The following 10 films that contain aluminium were calculated with HSE06 in VASP, and the table reports their minimum direct gap, electron affinity and ionisation energy. All calculations start from structures relaxed with PBEsol.

```
crystal            crystal structure    film  minimum direct gap (eV)  electron affinity (eV)  ionisation energy (eV)
AlBN2(010)                    Pmc2_1   5.0 Å                     3.00                   2.915                    5.89
Al5As4P(100)                   I-4m2   8.0 Å                     2.33                   4.070                    5.90
AlGa4As3P2(11-20)                R3m   7.9 Å                     2.25                   3.862                    5.60
Al6As5P(010)                      Cm  12.0 Å                     2.20                   4.183                    5.86
AlSb(110)                zinc blende  19.6 Å                     1.90                   4.020                    5.26
Al2GaAs3(100)                  I-4m2  10.0 Å                     1.89                   4.269                    5.65
Al2SbAs(11-20)                   R3m  12.6 Å                     1.84                   4.098                    5.38
YAl2InN4(11-20)                  R3m   7.8 Å                     1.75                   2.790                    4.54
Al2TeC(11-20)                    R3m   7.2 Å                     1.58                   3.619                    5.11
Al2GaSb3(010)                   Imm2   6.5 Å                     0.99                   4.792                    5.06
```

The ionisation energies range from 4.54 eV for YAl2InN4(11-20) to 5.90 eV for Al5As4P(100). There is a general tendency for the minimum direct gap to increase along with the ionisation energy, with some departures from it. A case that does not fit is the comparison of Al5As4P(100) (ionisation energy 5.90 eV, minimum direct gap 2.33 eV) with AlBN2(010) (ionisation energy 5.89 eV, minimum direct gap 3.00 eV), where the higher ionisation energy is accompanied by a smaller minimum direct gap. For the 3 entries that contain phosphorus, the ionisation energy averages 5.79 eV. The corresponding mean for the other entries is 5.27 eV.